## Computed density and volume per atom for a set of crystals of space group Pmm2

This entry collects density and volume per atom for 11 crystals of space group Pmm2. The values come from PBE calculations carried out in VASP. No calculation is needed for the mean atomic mass, which is determined by the formula.

| crystal | density (g/cm³) | mean atomic mass (u) | volume per atom (Å³) |
|---|---|---|---|
| Ni3Cu2AgSn2 | 9.27 | 81.1 | 14.514 |
| NiRu11 | 11.94 | 97.5 | 13.566 |
| BaSrTi2O6 | 5.37 | 41.7 | 12.894 |
| Ga2In2Sb3P | 5.19 | 95.7 | 30.584 |
| Ca2NbSnO6 | 4.66 | 38.8 | 13.812 |
| B4SbAs2P | 4.99 | 43.2 | 14.391 |
| In2Ag4SnSb | 8.24 | 112.7 | 22.705 |
| GaSb7As4P4 | 5.66 | 84.1 | 24.663 |
| ZrHClO | 4.16 | 35.9 | 14.323 |
| Al3B3AsP5 | 2.89 | 28.6 | 16.406 |
| Mg2Cd2Te3Se | 4.56 | 91.9 | 33.451 |

The density ranges from 2.89 g/cm³ for Al3B3AsP5 to 11.94 g/cm³ for NiRu11. On the whole, the density tends to be higher where the mean atomic mass is higher. Compare Mg2Cd2Te3Se and BaSrTi2O6: the mean atomic mass is higher for Mg2Cd2Te3Se (91.9 u as opposed to 41.7 u), yet the density of Mg2Cd2Te3Se is lower, at 4.56 g/cm³ against 5.37 g/cm³. More room per atom, 33.451 Å³ against 12.894 Å³, explains why Mg2Cd2Te3Se is less dense than BaSrTi2O6 although its atoms are heavier. Density being mean atomic mass divided by volume per atom, the volume wins out here.